This table holds electron affinity, ionisation energy and minimum direct gap for 6 films that contain antimony. The values come from PBE+D3 calculations in SIESTA. Before these calculations, each structure was relaxed with PBE.

| crystal | crystal structure | film | electron affinity (eV) | ionisation energy (eV) | minimum direct gap (eV) |
|---|---|---|---|---|---|
| Al2Ga2InSb5(11-20) | R3m | 4.5 Å | 3.5 | 4.806 | 1.458 |
| InBSbP(11-20) | P3m1 | 5.9 Å | 4.4 | 4.749 | 0.640 |
| Al4BiSbAs2(11-20) | R3m | 8.5 Å | 3.9 | 4.651 | 1.111 |
| Na6BiSb(11-20) | P-6m2 | 10.9 Å | 2.6 | 2.994 | 0.365 |
| Al2In3SbAs4(11-20) | R3m | 4.3 Å | 3.5 | 5.177 | 1.753 |
| AlGa3Sb2As2(11-20) | P3m1 | 4.2 Å | 3.5 | 5.162 | 1.644 |

The largest electron affinity belongs to InBSbP(11-20), the smallest to Na6BiSb(11-20). Electron affinity and minimum direct gap show no clear relation in this table.